The table lists the band gaps of 9 crystals of space group P-3m1, calculated with evGW0@r2SCAN in VASP. Prior to these calculations, the structures had been relaxed with r2SCAN+D3(BJ). The mean atomic mass follows directly from the formula of each crystal and is not a calculated result.

```
crystal    band gap (eV)  mean atomic mass (u)
TiAs2O6F2          5.392                 30.15
TiN2O6F2           3.594                 19.08
In2TeSe            1.105                109.05
Ga2TeSe            1.633                 86.50
TiP2O6F2           5.640                 22.16
ZrSi3S8            1.272                 36.00
ZrHfS4             1.969                 66.33
TiSb2O6F2          3.940                 38.67
Al2TeSe            1.944                 65.13
```

On the whole, the band gap is smaller where the mean atomic mass is higher, although the tendency is not strict. The tendency does not hold for ZrHfS4 compared with ZrSi3S8. With mean atomic mass values of 66.33 u and 36.00 u, their band gaps are 1.969 eV and 1.272 eV, so the band gap of ZrHfS4 is larger.

The largest band gap in the table is found for TiP2O6F2 (5.640 eV), the smallest for In2TeSe (1.105 eV). Averaged over the 4 crystals that contain oxygen, the band gap is 4.641 eV. For the remaining crystals the average is 1.585 eV.